Computed band gap and density for crystals that contain oxygen

The band gap and density of 16 crystals that contain oxygen are listed in the table below. All values were calculated at the r2SCAN level with VASP.

| crystal | band gap (eV) | density (g/cm³) |
|---|---|---|
| Cs3CuO (P6_3/mmc) | 1.70 | 4.0 |
| NaLi4ReO6 (C2) | 2.57 | 5.0 |
| BaSr3Zr2O8 (Amm2) | 3.73 | 5.3 |
| Ca3HfSnO7 (I4mm) | 3.85 | 5.4 |
| Zr3TiO8 (Amm2) | 3.15 | 5.7 |
| VInO4 (I4_1/a) | 2.02 | 5.8 |
| Ga2In2GeO8 (C2/m) | 2.20 | 5.8 |
| ScAl2BiO6 (P-3m1) | 2.38 | 5.8 |
| ZnSn2O3 (C2/m) | 1.61 | 6.0 |
| LaYO3 (Pnma) | 5.03 | 6.0 |
| NbCuO3 (R3c) | 0.77 | 6.1 |
| La2YAlO6 (R-3) | 4.84 | 6.2 |
| Ba3SrSn2O8 (Cm) | 3.44 | 6.4 |
| ZrHfNbVO8 (I-4) | 0.84 | 7.0 |
| GaInO3 (Pnma) | 2.45 | 7.3 |
| BaSr2Hf3O9 (P-3m1) | 4.27 | 7.8 |

When the band gap is compared with the density, no clear pattern emerges.